## Crystals of space group R-3m: density, volume per atom and minimum direct gap

This entry collects 6 crystals of space group R-3m. For each one I list the density, volume per atom and minimum direct gap, calculated in GPAW at the PBE level.

| crystal | density (g/cm³) | volume per atom (Å³) | minimum direct gap (eV) |
|---|---|---|---|
| ScAgSe2 | 5.790 | 22.28 | 1.439 |
| InP | 4.566 | 26.51 | 0.493 |
| AlP | 2.235 | 21.53 | 0.763 |
| MgGeN2 | 5.345 | 9.71 | 2.693 |
| BP | 2.934 | 11.82 | 2.422 |
| GaP | 3.904 | 21.41 | 1.102 |

I see a tendency for the volume per atom to be smaller where the minimum direct gap is larger. Compare ScAgSe2 and AlP. The minimum direct gap of ScAgSe2 is larger (1.439 eV against 0.763 eV), and still its volume per atom is larger (22.28 Å³ against 21.53 Å³). MgGeN2 has the largest minimum direct gap in the table (2.693 eV), and InP has the smallest minimum direct gap (0.493 eV).